Calculated mean nearest-neighbour distance, density, formation energy and minimum direct gap for crystals that contain germanium

Below are calculated values of the mean nearest-neighbour distance, density, formation energy and minimum direct gap for 8 crystals that contain germanium, obtained with PBE in GPAW.

```
crystal    structure  mean nearest-neighbour distance (Å)  density (g/cm³)  formation energy (eV/atom)  minimum direct gap (eV)
GeC2O6          C222                                 1.43             3.30                       -0.87                    3.895
Sr2ZrGeO6       C2/m                                 2.08             5.67                       -2.77                    3.888
Mg2SiGeO6         Cm                                 1.84             4.07                       -2.25                    3.219
Zr2HfGeO8      P-4m2                                 2.02             6.93                       -2.83                    0.975
Si9Ge             Cm                                 2.37             2.60                        0.01                    0.940
CdGeN2        P2_1/c                                 1.97             6.12                        0.13                    0.754
GePb3Te4      P4/mmm                                 3.14             7.50                       -0.28                    0.587
Ge4Te2SeS       Pmm2                                 2.70             5.45                       -0.13                    0.232
```

There is a general tendency for the minimum direct gap to be smaller where the mean nearest-neighbour distance is larger. A counterexample is Sr2ZrGeO6, whose mean nearest-neighbour distance (2.08 Å) is larger than that of CdGeN2 (1.97 Å) but whose minimum direct gap (3.888 eV) is larger than the value for CdGeN2 (0.754 eV). Across the table, the mean nearest-neighbour distance ranges from 1.43 Å for GeC2O6 to 3.14 Å for GePb3Te4.